### Calculated density of states near the Fermi level and mean nearest-neighbour distance of films with (111) faces

For 19 films with (111) faces, I computed the density of states near the Fermi level and mean nearest-neighbour distance with Quantum ESPRESSO at the PBEsol level, and the results are collected in the following table.

\begin{tabular}{lrrrr}
\hline
crystal & crystal structure & film & DOS within 0.2 eV of the Fermi level (states/eV per atom) & mean nearest-neighbour distance (Å) \\
\hline
Fe(111) & fcc & 3.9 Å & 1.70 & 2.2915 \\
Cr(111) & bcc & 6.5 Å & 1.28 & 2.2979 \\
CoPd(111) & – & 8 Å, Pd at the surface & 0.86 & 2.4189 \\
IrSi2(111) & fluorite & 13.1 Å & 0.46 & 2.4246 \\
MnNi3(111) & Cu3Au type & 8.1 Å & 1.16 & 2.4457 \\
Ti2Ni(111) & – & 10 Å, Ti at the surface & 1.72 & 2.4833 \\
Cu(111) & fcc & 12.3 Å & 0.31 & 2.5131 \\
NiW3(111) & Cu3Au type & 4.5 Å & 1.13 & 2.5862 \\
Au(111) & bcc & 5.6 Å & 0.22 & 2.6446 \\
Rh(111) & fcc & 10.9 Å & 1.53 & 2.6490 \\
Ir(111) & fcc & 15.5 Å & 1.02 & 2.6826 \\
ZnPt3(111) & Cu3Au type & 11.2 Å & 0.88 & 2.7043 \\
AgPt3(111) & Cu3Au type & 4.5 Å & 1.27 & 2.7166 \\
PdPt(111) & – & 9 Å, Pt at the surface & 2.07 & 2.7332 \\
PtSn2(111) & – & 11 Å, Sn at the surface & 0.41 & 2.7544 \\
Pt(111) & fcc & 15.9 Å & 1.86 & 2.7619 \\
In3W(111) & – & 9 Å, W at the surface & 1.32 & 2.8159 \\
Ag2Au(111) & – & 7 Å, Ag at the surface & 0.31 & 2.8665 \\
La3Mg(111) & Cu3Au type & 8.7 Å & 1.32 & 3.4751 \\
\hline
\end{tabular}

Of the crystals in the table, La3Mg(111) has the largest mean nearest-neighbour distance (3.4751 Å) and Fe(111) the smallest (2.2915 Å). The density of states near the Fermi level does not follow the mean nearest-neighbour distance in any evident way here. With a mean nearest-neighbour distance of 2.7166 Å, AgPt3(111) is close to PdPt(111) at 2.7332 Å. Their densities of states near the Fermi level, 1.27 states/eV per atom and 2.07 states/eV per atom, are clearly different.